Crystals of space group P-4m2 compared by mean nearest-neighbour distance, shear modulus and bulk modulus

Each of the 8 crystals of space group P-4m2 in the table has its mean nearest-neighbour distance, shear modulus and bulk modulus listed, as calculated with SevenNet-l3i5 in SevenNet.

```
crystal      mean nearest-neighbour distance (Å)  shear modulus (GPa)  bulk modulus (GPa)
Co3Ni3Ru2                                 2.5210                  104                 237
InAlN2                                    1.9907                   76                 156
La2O3                                     2.4202                   37                  99
Al3GaSb2P2                                2.4942                   28                  59
AlGa3Sb2As2                               2.5728                   24                  52
Zn4TeSeS2                                 2.4392                   21                  59
LiIn3P2Te2                                2.6625                   18                  32
AlTlSb2                                   2.7664                   11                  37
```

Crystals with a higher bulk modulus mostly have a higher shear modulus as well. An exception appears with Zn4TeSeS2 (bulk modulus 59 GPa, shear modulus 21 GPa) and AlGa3Sb2As2 (bulk modulus 52 GPa, shear modulus 24 GPa): the crystal with the higher bulk modulus, Zn4TeSeS2, has the lower shear modulus. The highest shear modulus in the table belongs to Co3Ni3Ru2, at 104 GPa. At the other end is AlTlSb2, with 11 GPa. For the 3 crystals that contain antimony, the mean shear modulus is 21 GPa. For all other crystals it is 51 GPa.